For 17 films with (11-20) faces, the minimum direct gap, surface energy relative to the bulk and H2 and ionisation energy were calculated in VASP at the PBEsol level and are listed in the table.

| crystal | crystal structure | film | minimum direct gap (eV) | surface energy against bulk and H2 (J/m²) | ionisation energy (eV) |
|---|---|---|---|---|---|
| SnC(11-20) | wurtzite | 3.6 Å, H-capped | 4.003 | -0.221 | 5.4 |
| SiC(11-20) | wurtzite | 9.2 Å, H-capped | 2.678 | 0.015 | 5.1 |
| Si3Ge2Sn(11-20) | P3m1 | 8.1 Å, H-capped | 1.107 | 0.182 | 4.5 |
| Si3Ge(11-20) | P3m1 | 7.7 Å, H-capped | 1.991 | 0.222 | 4.8 |
| SiGe(11-20) | R-3m | 3.9 Å, H-capped | 2.048 | 0.226 | 5.0 |
| Si2Ge3Sn(11-20) | P3m1 | 4.0 Å, H-capped | 1.985 | 0.227 | 5.0 |
| Si3GeSn2(11-20) | P3m1 | 6.2 Å, H-capped | 1.396 | 0.237 | 4.7 |
| SiGe2Sn(11-20) | R3m | 4.1 Å, H-capped | 1.950 | 0.253 | 4.9 |
| SiGeSn(11-20) | P3m1 | 6.2 Å, H-capped | 1.373 | 0.259 | 4.7 |
| SiGe4Sn(11-20) | P3m1 | 6.1 Å, H-capped | 1.397 | 0.267 | 4.6 |
| SiGe3(11-20) | P3m1 | 5.9 Å, H-capped | 2.224 | 0.282 | 5.0 |
| SiSn(11-20) | wurtzite | 8.5 Å, H-capped | 1.696 | 0.314 | 4.8 |
| Ge5Sn(11-20) | P3m1 | 8.2 Å, H-capped | 1.051 | 0.316 | 4.4 |
| Ge3Sn(11-20) | P3m1 | 8.3 Å, H-capped | 1.204 | 0.319 | 4.6 |
| Ge(11-20) | P6_3/mmc | 12.0 Å, H-capped | 0.923 | 0.346 | 4.3 |
| Ge2Sn(11-20) | P-3m1 | 6.3 Å, H-capped | 1.361 | 0.350 | 4.6 |
| GeSn(11-20) | wurtzite | 8.6 Å, H-capped | 1.115 | 0.412 | 4.7 |

There is a general tendency for the minimum direct gap to be smaller in crystals where the surface energy relative to the bulk and H2 is higher. An exception appears with SiGe3(11-20), whose surface energy relative to the bulk and H2 of 0.282 J/m² exceeds that of Si3Ge2Sn(11-20) (0.182 J/m²). Its minimum direct gap, 2.224 eV, is nevertheless larger than that of Si3Ge2Sn(11-20), 1.107 eV. Of all entries, GeSn(11-20) reaches the highest surface energy relative to the bulk and H2 with 0.412 J/m², while SnC(11-20) stays at -0.221 J/m², the lowest value listed. Among the 14 crystals that contain germanium, the surface energy relative to the bulk and H2 averages 0.278 J/m². The other crystals average 0.036 J/m².